# Volume per atom, band gap and minimum optical phonon frequency of crystals that contain scandium

This table covers 10 crystals that contain scandium. Its columns give the volume per atom, band gap and minimum optical phonon frequency, computed with PBEsol using GPAW.

| crystal | volume per atom (Å³) | band gap (eV) | min. optical phonon at Γ (cm⁻¹) |
|---|---|---|---|
| MgScS2I (I-4m2) | 26.242 | 2.033 | 48.32 |
| ScTaGe4 (F222) | 16.540 | 0.000 | 89.41 |
| ScAlP2 (P-4m2) | 22.927 | 0.912 | 91.44 |
| ScGaAg2 (Heusler) | 17.111 | 0.000 | 102.48 |
| YMgScOs (F-43m) | 19.657 | 0.000 | 104.87 |
| ScAl2 (cubic Laves) | 17.794 | 0.000 | 158.84 |
| LiSc2Ru (Heusler) | 16.876 | 0.000 | 160.69 |
| ScCu2 (I4/mmm) | 14.599 | 0.000 | 162.57 |
| NaScO2 (R-3m) | 11.588 | 4.032 | 168.50 |
| ScTaC2 (R-3m) | 11.443 | 0.000 | 193.34 |

The volume per atom and the minimum optical phonon frequency tend to go opposite ways. A larger volume per atom usually comes with a lower minimum optical phonon frequency. There can be exceptions. YMgScOs and ScTaGe4 break the pattern. The volume per atom of YMgScOs is larger: 19.657 Å³ against 16.540 Å³. But its minimum optical phonon frequency is higher: 104.87 cm⁻¹ against 89.41 cm⁻¹. ScGaAg2 and LiSc2Ru almost match in volume per atom: 17.111 Å³ against 16.876 Å³. In minimum optical phonon frequency they differ clearly: 102.48 cm⁻¹ against 160.69 cm⁻¹.